Shown below are 8 crystals that contain tellurium with their mean nearest-neighbour distance, band gap, density and minimum optical phonon frequency. All values were calculated with r2SCAN using the unnamed code.

```
crystal	structure	mean nearest-neighbour distance (Å)	band gap (eV)	density (g/cm³)	min. optical phonon at Γ (cm⁻¹)
Cd3TeS2	P-3m1	2.7973	0.0	6.431	51.5
Cu2SnTe3	Imm2	2.6100	0.0	6.060	47.8
ZnCdTe2	P-4m2	2.7077	1.3	5.655	44.8
Mg2Zn2TeS3	P3m1	2.4334	0.7	3.577	40.1
GaIn3Te4	Cmmm	3.0692	0.0	6.585	37.9
MgZn3Te4	P3m1	2.6637	1.8	5.086	31.8
CoAs6Te2	P-62m	2.6382	0.0	6.543	-110.0
Ge3TeS2	P-3m1	2.7659	0.2	5.188	-151.8
```

The 3 crystals that contain zinc have a mean band gap of 1.3 eV, compared with 0.0 eV for the others. On the whole, the crystals whose band gap is larger are those whose density is lower. The trend does not hold everywhere. Compared with Mg2Zn2TeS3, ZnCdTe2 has a larger band gap (1.3 eV against 0.7 eV), but its density is higher (5.655 g/cm³ against 3.577 g/cm³). In the table of phonon frequencies, negative values stand for imaginary frequencies, which indicate that the structure is not stable in this form.